Calculated with PBEsol in VASP, the density and volume per atom of 11 crystals with the cubic perovskite structure are collected in the table below. Mean atomic mass in the table comes from the chemical formula, not from the calculations.

| crystal | mean atomic mass (u) | density (g/cm³) | volume per atom (Å³) |
|---|---|---|---|
| CsSnI3 | 126.5 | 4.5 | 46.25 |
| RbCdI3 | 115.7 | 4.7 | 40.69 |
| CsSnBr3 | 98.3 | 4.2 | 38.40 |
| ScWAs3 | 90.7 | 6.7 | 22.59 |
| BeTeSe3 | 74.7 | 4.2 | 29.20 |
| NaNbSe3 | 70.6 | 4.6 | 25.37 |
| RbPdCl3 | 59.6 | 4.2 | 23.37 |
| KTaO3 | 53.6 | 7.0 | 12.70 |
| CaTlH3 | 49.5 | 5.6 | 14.80 |
| NaZnCl3 | 38.9 | 2.9 | 22.50 |
| NaMgF3 | 20.9 | 2.9 | 11.84 |

Volume per atom ranges from 11.84 Å³ for NaMgF3 up to 46.25 Å³ for CsSnI3. As a general tendency, a larger volume per atom goes with a higher mean atomic mass in this table. Compare NaNbSe3 with ScWAs3. The volume per atom of NaNbSe3 is larger (25.37 Å³ against 22.59 Å³), yet its mean atomic mass (70.6 u) is lower than that of ScWAs3 (90.7 u). Similar volume per atom does not guarantee similar mean atomic mass: ScWAs3 (22.59 Å³, 90.7 u) and NaZnCl3 (22.50 Å³, 38.9 u) are a case in point.